Surface energy, work function and mean nearest-neighbour distance of films with (0001) faces

This entry records surface energy, work function and mean nearest-neighbour distance for 10 films with (0001) faces. None of the values are measured: each comes from an r2SCAN calculation in VASP 6.6.1.

| crystal | crystal structure | film | surface energy (J/m²) | work function (eV) | mean nearest-neighbour distance (Å) |
|---|---|---|---|---|---|
| LuAl3(0001) | P6_3/mmc | 6.9 Å | 1.3 | 3.83 | 2.79 |
| ScCd3(0001) | P6_3/mmc | 12.0 Å | 0.9 | 3.92 | 3.02 |
| MoSi2(0001) | P6_222 | 6.6 Å | 2.1 | 4.14 | 2.51 |
| Bi(0001) | R-3m | 7.8 Å | 0.2 | 4.20 | 3.07 |
| ZnAg3(0001) | P6_3/mmc | 6.9 Å | 0.9 | 4.42 | 2.84 |
| WSn2(0001) | P6_222 | 5.0 Å | 1.0 | 4.45 | 2.76 |
| Ti3N2(0001) | R-3c | 9.5 Å | 3.1 | 4.53 | 2.01 |
| GaP(0001) | R-3m | 12.7 Å | 1.7 | 4.61 | 2.32 |
| Te(0001) | P3_121 | 8.0 Å | 0.6 | 4.70 | 2.67 |
| B(0001) | R-3m | 12.5 Å | 3.7 | 4.81 | 1.72 |

The mean nearest-neighbour distance is largest for Bi(0001) (3.07 Å) and smallest for B(0001) (1.72 Å). Mean nearest-neighbour distance and surface energy broadly run against each other here: a larger mean nearest-neighbour distance usually comes with a lower surface energy. It does not hold for LuAl3(0001) against Te(0001): mean nearest-neighbour distance 2.79 Å against 2.67 Å, but surface energy 1.3 J/m² against 0.6 J/m², so the surface energy of LuAl3(0001) is higher.